All values in the table are calculated. They cover the Poisson's ratio and density of 9 crystals of three elements and come from PBEsol runs in the unnamed code.

```
crystal   structure  Poisson's ratio  density (g/cm³)
Ni2AgGe     Heusler             0.47             9.72
NiCuO2         Pmmm             0.40             6.30
HfSi4C5         I-4             0.28             5.16
InCu7O4        C2/m             0.46             6.22
Hf3TiN4        Cmmm             0.24            12.13
Al4Ni3Ru      Im-3m             0.31             6.59
GaIn3As4       P3m1             0.29             5.52
MgZn5Te6       Pmm2             0.31             5.37
Ta8BC3         P422             0.26            16.09
```

The highest density belongs to Ta8BC3 (16.09 g/cm³), the lowest density to HfSi4C5 (5.16 g/cm³). In this table there is no clear relation between density and Poisson's ratio.